## Crystals that contain aluminium: calculated density, effective electron mass and band gap

Here we gather the calculated density, effective electron mass and band gap of 9 crystals that contain aluminium. Every value was obtained with PBEsol using VASP 6.6.1.

| crystal | structure | density (g/cm³) | electron mass (mₑ) | band gap (eV) |
|---|---|---|---|---|
| Zn2Al3GaO8 | Cm | 4.825 | 0.30 | 2.281 |
| Sc4AlGa3O12 | R3 | 4.798 | 0.53 | 3.966 |
| Al3GaInAs5 | Cm | 4.460 | 0.07 | 0.896 |
| ScAl4Ga3N8 | Cm | 4.374 | 0.26 | 3.061 |
| Al2Ga2InAs3P2 | Pm | 4.347 | 0.08 | 0.742 |
| Al2Cu2SeS3 | C2 | 3.928 | 0.20 | 1.514 |
| Sc2AlInSi4O14 | C2 | 3.846 | 0.69 | 4.010 |
| Al4As3N | I-42m | 3.811 | 0.17 | 0.613 |
| CsRbAl2As2O7 | Imm2 | 3.739 | 1.17 | 3.640 |

The two ends of the table in band gap are Sc2AlInSi4O14, with 4.010 eV, and Al4As3N, with 0.613 eV, the former having the largest band gap and the latter the smallest band gap. On the whole, the effective electron mass and the band gap rise together: where the effective electron mass is larger, the band gap is mostly larger too, with some exceptions. A counterexample is provided by Al4As3N, whose effective electron mass of 0.17 mₑ is larger than the 0.07 mₑ of Al3GaInAs5, while its band gap (0.613 eV) is nevertheless smaller than the 0.896 eV of Al3GaInAs5. If we separate out the 4 crystals that contain oxygen, their mean band gap is 3.474 eV, while the others average 1.365 eV.